**A table of band gap, ionisation energy and electron affinity for films with (001) faces**

This table lists the band gap, ionisation energy and electron affinity of 9 films with (001) faces. All values were calculated with PBEsol in GPAW 26.7.0. Before these calculations, each structure was relaxed with r2SCAN.

| crystal | crystal structure | film | band gap (eV) | ionisation energy (eV) | electron affinity (eV) |
|---|---|---|---|---|---|
| NaBiF6(001) | Fm-3m | 4.3 Å | 3.2 | 9.394 | 6.2 |
| AgReO4(001) | I4_1/a | 5.8 Å | 1.8 | 7.076 | 5.3 |
| ZnWO4(001) | P2/c | 12.3 Å | 2.6 | 7.715 | 5.2 |
| Ag2CO3(001) | P2_1/m | 9.8 Å | 1.1 | 6.185 | 5.1 |
| HfSnO4(001) | P2_1/m | 13.6 Å | 2.1 | 6.799 | 4.7 |
| AgCl(001) | rock salt | 22.2 Å | 0.8 | 5.491 | 4.7 |
| AlSiP3(001) | Pnma | 12.1 Å | 0.4 | 5.019 | 4.6 |
| SnS2(001) | Fd-3m | 5.2 Å | 1.2 | 5.686 | 4.5 |
| SiO2(001) | P4_12_12 | 8.9 Å | 4.0 | 7.789 | 3.7 |

Start with the extremes. SiO2(001) has the largest band gap in the table, at 4.0 eV. AlSiP3(001) has the smallest, at 0.4 eV. There is a trend here. As the band gap goes up, the ionisation energy tends to go up too. Expect some exceptions. The trend does not hold for every pair. Compare HfSnO4(001) with AgReO4(001). The band gap of HfSnO4(001) is 2.1 eV, that of AgReO4(001) is 1.8 eV. But the ionisation energy of HfSnO4(001) is lower, at 6.799 eV against 7.076 eV.